Change in volume per atom and substitution energy for a set of point defects in crystals that contain titanium

The table below lists change in volume per atom and substitution energy for 8 point defects in crystals that contain titanium, all calculated at the PBE level with Quantum ESPRESSO.

<table>
<tr><th>crystal</th><th>crystal structure</th><th>defect</th><th>change in volume (%)</th><th>substitution energy (eV)</th></tr>
<tr><td>SrTiO3</td><td>P4/mmm</td><td>Bi-doped, +1% biaxial strain in the (001) plane, cell of 30 atoms</td><td>-0.62</td><td>5.6</td></tr>
<tr><td>BaTiO3</td><td>R3m</td><td>Rb-doped, −1% biaxial strain in the (0001) plane, cell of 35 atoms</td><td>-0.07</td><td>4.6</td></tr>
<tr><td>Sc3TiN4</td><td>Pm-3m</td><td>In-doped, cell of 32 atoms</td><td>2.12</td><td>4.6</td></tr>
<tr><td>Sr2HfTiO6</td><td>I4/m</td><td>K-doped, cell of 30 atoms</td><td>0.82</td><td>4.3</td></tr>
<tr><td>MgTiO3</td><td>R-3</td><td>V-doped, cell of 40 atoms</td><td>-0.36</td><td>2.5</td></tr>
<tr><td>Ti2CdNiO6</td><td>R3</td><td>Bi-doped, cell of 40 atoms</td><td>1.99</td><td>0.7</td></tr>
<tr><td>ZrTiC2</td><td>R-3m</td><td>Hf-doped, cell of 28 atoms</td><td>-0.28</td><td>-0.2</td></tr>
<tr><td>Ti2NbN3</td><td>P-3m1</td><td>O-doped, cell of 24 atoms</td><td>0.41</td><td>-1.6</td></tr>
</table>

Among these crystals, Bi-doped SrTiO3 has the highest substitution energy (5.6 eV) and O-doped Ti2NbN3 the lowest (-1.6 eV). Across these crystals, change in volume per atom does not follow substitution energy in any obvious way. Averaged over the 5 crystals that contain oxygen, the substitution energy is 3.5 eV, compared with 0.9 eV for all others.

All defects considered here are neutral. Their energies refer to atoms exchanged with the pure elements.